The values in this table come from AM05 calculations in SIESTA and cover the maximum atomic spin moments of 14 crystals that contain titanium. The crystal structures come from a prior relaxation with PBEsol. The mean atomic mass in the table follows from the formula and is not a calculated result.

<table>
<tr><th>crystal</th><th>structure</th><th>mean atomic mass (u)</th><th>max. spin moment of an atom (μB)</th></tr>
<tr><td>TiOF</td><td>R-3m</td><td>27.6</td><td>0.91</td></tr>
<tr><td>MgTi4CoO8</td><td>F-43m</td><td>28.8</td><td>1.89</td></tr>
<tr><td>TiMnO3</td><td>R-3</td><td>30.2</td><td>4.18</td></tr>
<tr><td>TiCrN2</td><td>P-6</td><td>32.0</td><td>0.02</td></tr>
<tr><td>TiNbO4</td><td>I-4m2</td><td>34.1</td><td>0.37</td></tr>
<tr><td>Ti3Cr2MoN6</td><td>P-6</td><td>35.6</td><td>0.11</td></tr>
<tr><td>Ti3CrMo2N6</td><td>P-6</td><td>39.3</td><td>0.11</td></tr>
<tr><td>HfTi2NbO8</td><td>P422</td><td>41.3</td><td>0.55</td></tr>
<tr><td>Zr2HfTiS8</td><td>Pmm2</td><td>55.4</td><td>0.12</td></tr>
<tr><td>Ti5Co11</td><td>P4mm</td><td>55.5</td><td>0.88</td></tr>
<tr><td>Ti3Co2Cu2</td><td>I4/mmm</td><td>55.5</td><td>0.38</td></tr>
<tr><td>TiCoGe</td><td>P-62m</td><td>59.8</td><td>0.00</td></tr>
<tr><td>TiNbCo6</td><td>P-6m2</td><td>61.8</td><td>0.00</td></tr>
<tr><td>TiNbCo4</td><td>F-43m</td><td>62.8</td><td>0.01</td></tr>
</table>

Crystals with a larger maximum atomic spin moment mostly have a lower mean atomic mass. The tendency does not hold between Ti5Co11 and TiCrN2: the maximum atomic spin moment is 0.88 μB for Ti5Co11 and 0.02 μB for TiCrN2, but the mean atomic mass is 55.5 u for Ti5Co11 and 32.0 u for TiCrN2, so Ti5Co11 has the higher mean atomic mass. Among the 5 crystals that contain oxygen, the mean maximum atomic spin moment is 1.58 μB, against 0.18 μB for all other entries.